This entry gives the calculated maximum shift of a host atom and maximum gap near the Fermi level for 14 point defects in crystals that contain sulfur, obtained with PBEsol in GPAW.

```
crystal     crystal structure                                                      defect  max. shift of a host atom (Å)  max. gap near the Fermi level (eV)
Zn2Cd2SeS3               P3m1                          S-on-Se antisite, cell of 32 atoms                            0.1                                0.87
CdS                 rock salt                          Cd-on-S antisite, cell of 32 atoms                            0.1                                0.22
Mg4TeSeS2                Cmmm                                 S vacancy, cell of 31 atoms                            0.2                                0.59
ZnCdSeS                   R3m                         Cd-on-Zn antisite, cell of 28 atoms                            0.2                                1.05
ZnS               zinc blende                          S-on-Zn antisite, cell of 32 atoms                            0.2                                1.47
PtSeS                       –                   S-on-Pt antisite, sheet, cell of 36 atoms                            0.2                                0.88
Ge4Se3S                     –  Ge vacancy (next to 2 S and 3 Se), sheet, cell of 31 atoms                            0.3                                0.96
Zn2Hg2SeS3               P3m1         Hg vacancy (next to 1 S and 3 Se), cell of 31 atoms                            0.4                                0.39
Zn3SeS2                  P3m1                   S vacancy (site 1 of 4), cell of 35 atoms                            0.5                                1.46
InCuSeS                  Pmm2                                Se vacancy, cell of 31 atoms                            0.5                                0.36
LiAlS2                    R3m                           Al interstitial, cell of 29 atoms                            0.6                                1.66
InTlS2                   R-3m                           Cu interstitial, cell of 29 atoms                            0.7                                0.26
BaNa2S2                 P-3m1                            S interstitial, cell of 31 atoms                            1.0                                2.50
Cd2TeS                    R3m                           Te interstitial, cell of 29 atoms                            2.7                                0.37
```

Averaged over the 8 crystals that contain selenium, the maximum shift of a host atom is 0.3 Å. The remaining crystals average 0.9 Å. The maximum gap near the Fermi level and the maximum shift of a host atom show no clear relation in this table.